Table of effective hole mass, shear modulus and Debye temperature for crystals of three elements

This table reports calculated effective hole mass, shear modulus and Debye temperature for 8 crystals of three elements. The calculations were made with PBEsol+D3 in SIESTA 5.4.2.

```
crystal                hole mass (mₑ)  shear modulus (GPa)  elastic Debye temperature (K)
MgGeN2 (R-3m)                   0.661                159.2                            836
Ca4H3F5 (P-43m)                 2.132                 38.2                            525
LiZnAs (half-Heusler)           0.133                 43.9                            386
Ca2AsCl (R-3m)                  0.555                 24.3                            313
SrMgSe2 (R-3m)                  0.342                 33.2                            307
Mg4TeSe3 (P-43m)                0.474                 14.3                            225
MgZnSe2 (P3m1)                  0.355                 14.9                            217
Rb4HCl3 (P4/mmm)                1.786                  8.1                            176
```

MgGeN2 has the highest shear modulus in the table, at 159.2 GPa, while Rb4HCl3 has the lowest, at 8.1 GPa. A higher Debye temperature usually goes together with a higher shear modulus in this table. Compared with LiZnAs, Ca4H3F5 has a higher Debye temperature, 525 K against 386 K. Its shear modulus, however, is lower: 38.2 GPa for Ca4H3F5 and 43.9 GPa for LiZnAs.